# The c-axis lattice thermal conductivity at 300 K, elastic constant C13 and elastic constant C11 of crystals of space group P-3m1

This table collects calculated c-axis lattice thermal conductivity at 300 K, elastic constant C13 and elastic constant C11 for 11 crystals of space group P-3m1. The calculations were carried out in VASP with PBEsol.

<table>
<tr><th>crystal</th><th>c-axis lattice thermal conductivity at 300 K (W/(m K))</th><th>C13 (GPa)</th><th>C11 (GPa)</th></tr>
<tr><td>BaCaLi2Sb2</td><td>1.51</td><td>18.8</td><td>81.2</td></tr>
<tr><td>BaMg2Bi2</td><td>5.08</td><td>21.0</td><td>66.6</td></tr>
<tr><td>CaMg2Bi2</td><td>4.01</td><td>21.5</td><td>72.7</td></tr>
<tr><td>BaMg2As2</td><td>5.01</td><td>27.3</td><td>93.0</td></tr>
<tr><td>Ca2MgTe3</td><td>4.54</td><td>29.3</td><td>75.0</td></tr>
<tr><td>Ca2MgS3</td><td>11.79</td><td>41.2</td><td>119.1</td></tr>
<tr><td>MgPb2Se3</td><td>1.38</td><td>44.0</td><td>89.2</td></tr>
<tr><td>Sr2CaO3</td><td>6.80</td><td>59.7</td><td>179.8</td></tr>
<tr><td>Al2GaN3</td><td>16.85</td><td>71.4</td><td>567.6</td></tr>
<tr><td>Y2SO2</td><td>12.10</td><td>80.0</td><td>215.2</td></tr>
<tr><td>Lu2InN3</td><td>11.29</td><td>94.3</td><td>360.3</td></tr>
</table>

The elastic constant C11 ranges from 66.6 GPa for BaMg2Bi2 up to 567.6 GPa for Al2GaN3. Crystals whose elastic constant C13 is higher mostly turn out to have a higher elastic constant C11 as well. CaMg2Bi2 goes against this. Its elastic constant C13 is higher than that of BaCaLi2Sb2 (21.5 GPa against 18.8 GPa), yet its elastic constant C11 is lower (72.7 GPa against 81.2 GPa).